Below are calculated values of Fermi velocity and net spin moment per atom for 18 crystals of two elements. The calculations used MS2 in VASP. The crystal structures had been relaxed with PBE before these calculations.

```
crystal   structure  mean Fermi velocity (×10⁵ m/s)  net moment per atom (μB)
TiSn          P-3m1                           2.984                       0.6
MnTe      NiAs type                           4.968                       2.2
FePd2         P-3m1                           4.644                       1.3
MnS       NiAs type                           3.362                       2.3
CoRh      CsCl type                           5.030                       1.6
FeCo      CsCl type                           5.270                       2.4
FeNi           R-3m                           3.558                       1.7
MnSe      NiAs type                           3.415                       2.4
FeCo2         P-3m1                           3.666                       2.0
VSe       NiAs type                           4.250                       1.4
FeNi      CsCl type                           3.499                       1.8
FeNi3    Cu3Au type                           3.799                       1.3
FePt3    Cu3Au type                           3.896                       1.1
FePt2         P-3m1                           5.414                       1.3
AlCo           R-3m                           4.639                       0.4
CoRh           R-3m                           3.668                       1.2
FeCo3    Cu3Au type                           4.531                       2.0
NiAg           R-3m                           4.364                       0.5
```

No clear link between Fermi velocity and net spin moment per atom appears here. Of all entries, FePt2 shows the highest Fermi velocity (5.414 ×10⁵ m/s). The lowest Fermi velocity belongs to TiSn (2.984 ×10⁵ m/s).